The table lists the calculated lattice parameter a and Poisson's ratio of 8 crystals with the rock-salt structure, obtained at the rVV10 level with the unnamed plane-wave code.

```
crystal   a (Å)  Poisson's ratio
BN       3.5282             0.19
MgO      4.2524             0.19
TiN      4.2748             0.23
ZrN      4.6282             0.25
PbTe     6.5969             0.25
PbS      6.0301             0.27
CdTe     6.1613             0.32
ThS      5.7723             0.37
```

The mean Poisson's ratio was 0.22 for the 3 crystals that contain nitrogen and 0.28 for the remainder. The lattice parameter a and the Poisson's ratio tended to go up together in this table. The tendency did not hold for PbTe and ThS. Although PbTe had the larger lattice parameter a, 6.5969 Å against 5.7723 Å, its Poisson's ratio was lower (0.25 against 0.37).